Results for crystals that contain chlorine, effective electron mass, effective hole mass and band gap

I calculated the effective electron mass, effective hole mass and band gap of 6 crystals that contain chlorine with PW91 in SIESTA 5.4.2. The results are in the table. Structure relaxation was done earlier, with PBEsol. The mean atomic mass in the table is not a calculated result. It follows from the formula.

```
crystal,structure,electron mass (mₑ),hole mass (mₑ),band gap (eV),mean atomic mass (u)
Li4BrCl3,P4/mmm,0.426,0.7,3.428,26.75
Na4BrCl3,P4/mmm,0.350,0.9,3.196,34.78
Cs2LiInCl4,P4mm,0.567,3.0,3.044,66.17
Cs2LiAgCl4,P4mm,0.391,1.6,2.876,65.30
K4BiPCl12,R-3m,1.342,2.0,0.808,45.65
Cs4Li2GaInCl12,I4/mmm,0.631,1.7,0.806,57.77
```

Cs2LiInCl4 has the largest effective hole mass in the table (3.0 mₑ). The smallest effective hole mass belongs to Li4BrCl3 (0.7 mₑ). On the whole, the effective hole mass is larger where the mean atomic mass is higher.

An exception is Cs2LiAgCl4: its mean atomic mass is higher than that of K4BiPCl12 (65.30 u against 45.65 u), yet its effective hole mass is smaller (1.6 mₑ against 2.0 mₑ). Cs2LiInCl4 and Cs2LiAgCl4 show that a similar mean atomic mass need not mean a similar effective hole mass: 66.17 u and 65.30 u, but 3.0 mₑ and 1.6 mₑ. For the 3 crystals that contain caesium, the effective hole mass averages 2.1 mₑ. The remaining crystals average 1.2 mₑ.